The volume per atom and formation energy of crystals of space group P-62m that contain tin

Below are 10 crystals of space group P-62m that contain tin with their volume per atom and formation energy, each calculated with MACE-MPA-0 using MACE.

| crystal | volume per atom (Å³) | formation energy (eV/atom) |
|---|---|---|
| Ni6Sn2C | 12.44 | 0.0506 |
| Ni6Sn2B | 12.58 | −0.1723 |
| Ni6Sn2P | 13.36 | −0.2655 |
| AlNi6Sn2 | 13.48 | −0.1890 |
| Ti3Co3Si2Sn | 14.19 | −0.6265 |
| Hf3Sn3O2 | 20.05 | −1.4146 |
| LaRhSn | 23.32 | −0.9154 |
| Ge5Sn | 25.25 | 0.0157 |
| CaCdSn | 26.64 | −0.5070 |
| SnBi5 | 31.21 | 0.0973 |

- The volume per atom spans from 12.44 Å³ for Ni6Sn2C to 31.21 Å³ for SnBi5.
- Sorting the crystals by formation energy does not put them in any recognizable order of volume per atom.
- The 4 crystals that contain nickel have a mean volume per atom of 12.96 Å³, and the others one of 23.44 Å³.